# Calculated effective hole mass and Young's modulus for crystals that contain sulfur

Here we collect 14 crystals that contain sulfur. For each, the effective hole mass and Young's modulus were calculated with PBE, using Quantum ESPRESSO.

```
crystal,structure,hole mass (mₑ),Young's modulus (GPa)
MgCd2Te2S,Imm2,0.25,38.25
CdS,zinc blende,0.28,46.94
Mg3HgS4,P3m1,0.47,48.33
BeCd2SeS2,P3m1,0.35,56.50
Zn2CdHgS4,P3m1,0.30,58.30
Zn6Te4SeS,C222,0.20,62.35
Ba3MgS4,Pm-3m,0.49,64.47
Sr4Se3S,Pm-3m,0.45,69.62
Pb3SeS2,I4/mmm,0.15,71.89
BaTiSO2,Pm,0.75,72.66
ZnAlInS4,R3m,0.99,73.25
ZnBeCdS3,P3m1,0.51,74.00
Ca3Se2S,P-6m2,0.61,74.43
AlInS3,R3c,0.69,95.20
```

There is a general tendency for the Young's modulus to be higher in crystals whose effective hole mass is larger. Not every pair follows this. Although Mg3HgS4 has a larger effective hole mass than Pb3SeS2 (0.47 mₑ against 0.15 mₑ), its Young's modulus is lower (48.33 GPa against 71.89 GPa).